Data for crystals of space group R3m: calculated formation energy, volume per atom and density

We calculated the formation energy, volume per atom and density of 10 crystals of space group R3m with PET-OMAD-S+D3(BJ). The calculations were run in UPET, and the results are collected in the table below.

\begin{tabular}{lrrr}
\hline
crystal & formation energy (eV/atom) & volume per atom (Å³) & density (g/cm³) \\
\hline
YGa2InN4 & -0.54 & 11.172 & 7.42 \\
Al2CS & -0.48 & 14.932 & 2.73 \\
Al2AsP & -0.43 & 21.065 & 3.15 \\
Zn3CdSe3S & -0.62 & 22.180 & 5.40 \\
As2Te2S & -0.06 & 23.021 & 6.31 \\
BiSbS3 & -0.44 & 23.171 & 6.12 \\
Zn4CdTe2Se3 & -0.43 & 24.741 & 5.81 \\
Sb2TeSeS & -0.20 & 25.403 & 6.30 \\
Bi2TeSeS & -0.33 & 27.305 & 7.99 \\
AlGa4Sb5 & -0.06 & 27.638 & 5.50 \\
\hline
\end{tabular}

The formation energy and the volume per atom tend to go together here. Where the formation energy is higher, the volume per atom is mostly larger as well. One exception is As2Te2S. Its formation energy is higher than that of Bi2TeSeS (-0.06 eV/atom against -0.33 eV/atom), yet its volume per atom is smaller (23.021 Å³ against 27.305 Å³). A mean formation energy of -0.23 eV/atom is found for the 3 crystals that contain antimony, against -0.41 eV/atom for all other crystals in the table. Whether all of these crystals can be prepared is not something these calculations can answer. Some are known only from calculations.